Point defects in crystals that contain cobalt: maximum shift of a host atom and outward shift of the neighbours

The table below lists the maximum shift of a host atom and outward shift of the neighbours of 17 point defects in crystals that contain cobalt, all calculated with PET-OMat-S in UPET.

| crystal | crystal structure | defect | max. shift of a host atom (Å) | mean outward shift of neighbours (Å) |
|---|---|---|---|---|
| Co | fcc | Co vacancy, cell of 26 atoms | 0.01 | −0.001 |
| CoNiF4 | Cmmm | Co-on-Ni antisite, cell of 24 atoms | 0.03 | 0.020 |
| Fe2Co3Pt3 | P-4m2 | Fe-on-Co antisite (next to 4 Co, 4 Fe and 4 Pt), cell of 32 atoms | 0.03 | 0.012 |
| Fe2Co3Cu3 | P4mm | Fe-on-Cu antisite (next to 2 Co, 6 Cu and 4 Fe), cell of 32 atoms | 0.03 | −0.007 |
| Fe2CoNi | P4/mmm | Ni-on-Co antisite, cell of 32 atoms | 0.04 | 0.002 |
| CoRh | WC type | Rh vacancy, +2% biaxial strain in the (0001) plane, cell of 35 atoms | 0.05 | −0.034 |
| Al3CoNiRh | Immm | Rh-on-Co antisite (site 2 of 2), cell of 24 atoms | 0.06 | 0.053 |
| MnCoF4 | Cmm2 | Mn-on-Co antisite, cell of 24 atoms | 0.06 | 0.055 |
| FeCo2Ge | Heusler | Co-on-Ge antisite, cell of 32 atoms | 0.07 | 0.024 |
| Co9S8 | Fm-3m | Co-on-S antisite (4-fold site), cell of 34 atoms | 0.08 | 0.077 |
| MnGaCo2 | Heusler | Co vacancy, cell of 31 atoms | 0.10 | −0.074 |
| Y3Hf3CoHg2 | Amm2 | Y-on-Hf antisite (next to 2 Co), cell of 27 atoms | 0.16 | 0.104 |
| TiCoF6 | Fm-3m | F vacancy, cell of 31 atoms | 0.19 | 0.065 |
| MgCo2O4 | spinel | O vacancy, cell of 27 atoms | 0.23 | 0.106 |
| Al2CoO4 | spinel | O vacancy, cell of 55 atoms | 0.27 | −0.054 |
| Li4Fe3CoO8 | C2/m | O vacancy (site 2 of 3), cell of 31 atoms | 0.29 | 0.110 |
| CoNiSi | half-Heusler | Ni vacancy, cell of 23 atoms | 0.70 | −0.338 |

The O vacancy in Li4Fe3CoO8 has the largest outward shift of the neighbours in the table at 0.110 Å, and the Ni vacancy in CoNiSi the smallest at −0.338 Å. Sorting by outward shift of the neighbours tells little about maximum shift of a host atom. The two look unrelated in this set. The 4 crystals that contain nickel have a mean outward shift of the neighbours of −0.066 Å, the others one of 0.029 Å.